## Maximum shift of a host atom, outward shift of the neighbours and defect formation energy of sulfur vacancies

Each row is one of 8 sulfur vacancies. The columns give the maximum shift of a host atom, outward shift of the neighbours and defect formation energy. These were calculated in UPET 0.3.1 with PET-OMAD-S.

\begin{tabular}{lrrrrr}
\hline
crystal & crystal structure & defect & max. shift of a host atom (Å) & mean outward shift of neighbours (Å) & defect formation energy (eV) \\
\hline
InTlS2 & R-3m & S vacancy, cell of 27 atoms & 0.26 & 0.26 & 2.230 \\
MgCdS2 & P3m1 & S vacancy (next to 1 Cd and 3 Mg), cell of 35 atoms & 0.82 & -0.26 & 3.501 \\
ZnS & wurtzite & S vacancy, cell of 35 atoms & 0.52 & -0.28 & 3.670 \\
Cd2TeS & P3m1 & S vacancy, −0.75\% biaxial strain in the (0001) plane, cell of 35 atoms & 1.02 & -0.29 & 2.542 \\
ZnCdSeS & Pmm2 & S vacancy, +0.75\% biaxial strain in the (100) plane, cell of 31 atoms & 0.69 & -0.13 & 2.884 \\
NbS2 & – & S vacancy, sheet, cell of 35 atoms & 0.44 & 0.41 & 1.796 \\
CuS2 & Pa-3 & S vacancy, cell of 23 atoms & 0.13 & -0.05 & 1.150 \\
MgS & rock salt & S vacancy, cell of 31 atoms & 0.06 & -0.06 & 1.335 \\
\hline
\end{tabular}

The largest value of the maximum shift of a host atom is 1.02 Å, for the S vacancy in Cd2TeS. The smallest is 0.06 Å, for the S vacancy in MgS. Crystals with a larger maximum shift of a host atom mostly have a higher defect formation energy. The tendency does not hold for the S vacancy in Cd2TeS and the S vacancy in ZnS. The maximum shift of a host atom of the S vacancy in Cd2TeS is larger (1.02 Å, against 0.52 Å for the S vacancy in ZnS). Its defect formation energy is lower (2.542 eV, against 3.670 eV). The 3 crystals that contain cadmium have a mean maximum shift of a host atom of 0.84 Å. The others have a mean of 0.28 Å.

The defects carry no charge. Their energies refer to the pure elements as the source and sink of atoms.